### Results for crystals of space group Cc: band gaps

We computed the band gaps of 12 crystals of space group Cc at the PBE level in CP2K 2026.2, and the table gathers the values. All structures were taken from an earlier relaxation with r2SCAN. The mean atomic mass needs no calculation beyond the formula of each crystal.

| crystal | mean atomic mass (u) | band gap (eV) |
|---|---|---|
| Ca2YNbO6 | 35.8 | 3.401 |
| Al3Sb2As | 66.6 | 1.211 |
| SiGeSnTe6 | 109.4 | 0.363 |
| SiGeSnO6 | 35.0 | 2.779 |
| YMg2NbO6 | 32.6 | 3.422 |
| Mg2TiGeO6 | 26.5 | 3.725 |
| WMoN2 | 77.0 | 0.000 |
| YNbMn2O6 | 38.8 | 0.999 |
| Mg2SiGeO6 | 24.5 | 3.723 |
| SiGeSnS6 | 45.8 | 1.783 |
| SiGeSnSe6 | 77.0 | 1.259 |
| YNbCd2O6 | 50.3 | 2.683 |

The band gap ranges from 0.000 eV for WMoN2 to 3.725 eV for Mg2TiGeO6. Crystals with a higher mean atomic mass mostly show a smaller band gap, although not every pair need follow this. One departure concerns SiGeSnSe6 and YNbMn2O6. With 77.0 u, SiGeSnSe6 has a higher mean atomic mass than YNbMn2O6 with 38.8 u, but its band gap is larger: 1.259 eV compared with 0.999 eV. The mean band gap is 2.962 eV among the 7 entries that contain oxygen and 0.923 eV among those that do not.